**Crystals of space group I4/mmm: product of resistivity and mean free path, electron–phonon coupling constant, electron mean free path at 300 K and minimum optical phonon frequency**

Here are 12 crystals of space group I4/mmm, each with its product of resistivity and mean free path, electron–phonon coupling constant, electron mean free path at 300 K and minimum optical phonon frequency as calculated with PBEsol in the unnamed code.

```json
[
  {"crystal": "LaRu2Ge2", "resistivity × mean free path (×10⁻¹⁶ Ω m²)": 16.28, "electron–phonon coupling λ": 0.25, "electron mean free path at 300 K (nm)": 10, "min. optical phonon at Γ (cm⁻¹)": 104.8},
  {"crystal": "Ti2Pd", "resistivity × mean free path (×10⁻¹⁶ Ω m²)": 11.18, "electron–phonon coupling λ": 0.28, "electron mean free path at 300 K (nm)": 8, "min. optical phonon at Γ (cm⁻¹)": 157.0},
  {"crystal": "Ta3Pd2", "resistivity × mean free path (×10⁻¹⁶ Ω m²)": 9.50, "electron–phonon coupling λ": 0.49, "electron mean free path at 300 K (nm)": 6, "min. optical phonon at Γ (cm⁻¹)": 102.7},
  {"crystal": "Pd3Mo", "resistivity × mean free path (×10⁻¹⁶ Ω m²)": 9.72, "electron–phonon coupling λ": 0.29, "electron mean free path at 300 K (nm)": 7, "min. optical phonon at Γ (cm⁻¹)": 145.8},
  {"crystal": "Cu2Ir", "resistivity × mean free path (×10⁻¹⁶ Ω m²)": 6.94, "electron–phonon coupling λ": 0.32, "electron mean free path at 300 K (nm)": 8, "min. optical phonon at Γ (cm⁻¹)": 130.5},
  {"crystal": "Au3Pd", "resistivity × mean free path (×10⁻¹⁶ Ω m²)": 9.74, "electron–phonon coupling λ": 0.11, "electron mean free path at 300 K (nm)": 50, "min. optical phonon at Γ (cm⁻¹)": 95.9},
  {"crystal": "Ti2GaCu", "resistivity × mean free path (×10⁻¹⁶ Ω m²)": 7.74, "electron–phonon coupling λ": 0.43, "electron mean free path at 300 K (nm)": 4, "min. optical phonon at Γ (cm⁻¹)": 144.8},
  {"crystal": "Ta3Nb2", "resistivity × mean free path (×10⁻¹⁶ Ω m²)": 4.27, "electron–phonon coupling λ": 1.05, "electron mean free path at 300 K (nm)": 3, "min. optical phonon at Γ (cm⁻¹)": 63.4},
  {"crystal": "Ta2Ru", "resistivity × mean free path (×10⁻¹⁶ Ω m²)": 7.97, "electron–phonon coupling λ": 1.73, "electron mean free path at 300 K (nm)": 3, "min. optical phonon at Γ (cm⁻¹)": 148.2},
  {"crystal": "NbMo2", "resistivity × mean free path (×10⁻¹⁶ Ω m²)": 8.01, "electron–phonon coupling λ": 0.28, "electron mean free path at 300 K (nm)": 18, "min. optical phonon at Γ (cm⁻¹)": 193.8},
  {"crystal": "Ta2PtRu", "resistivity × mean free path (×10⁻¹⁶ Ω m²)": 7.94, "electron–phonon coupling λ": 0.61, "electron mean free path at 300 K (nm)": 6, "min. optical phonon at Γ (cm⁻¹)": 111.3},
  {"crystal": "TiGa3", "resistivity × mean free path (×10⁻¹⁶ Ω m²)": 14.22, "electron–phonon coupling λ": 0.21, "electron mean free path at 300 K (nm)": 13, "min. optical phonon at Γ (cm⁻¹)": 111.6}
]
```

Crystals with a larger electron–phonon coupling constant tend to have a smaller product of resistivity and mean free path. Ta2Ru and Cu2Ir go against this. Ta2Ru has the larger electron–phonon coupling constant (1.73 against 0.32), yet its product of resistivity and mean free path is larger (7.97 ×10⁻¹⁶ Ω m² against 6.94 ×10⁻¹⁶ Ω m²). Here is a further case. Au3Pd has an electron–phonon coupling constant of 0.11 and a product of resistivity and mean free path of 9.74 ×10⁻¹⁶ Ω m². LaRu2Ge2 has a larger electron–phonon coupling constant of 0.25, yet its product of resistivity and mean free path is larger, at 16.28 ×10⁻¹⁶ Ω m². The product of resistivity and mean free path is largest for LaRu2Ge2 (16.28 ×10⁻¹⁶ Ω m²) and smallest for Ta3Nb2 (4.27 ×10⁻¹⁶ Ω m²). Averaged over the 4 crystals that contain tantalum, the product of resistivity and mean free path is 7.42 ×10⁻¹⁶ Ω m². For the others it is 10.48 ×10⁻¹⁶ Ω m².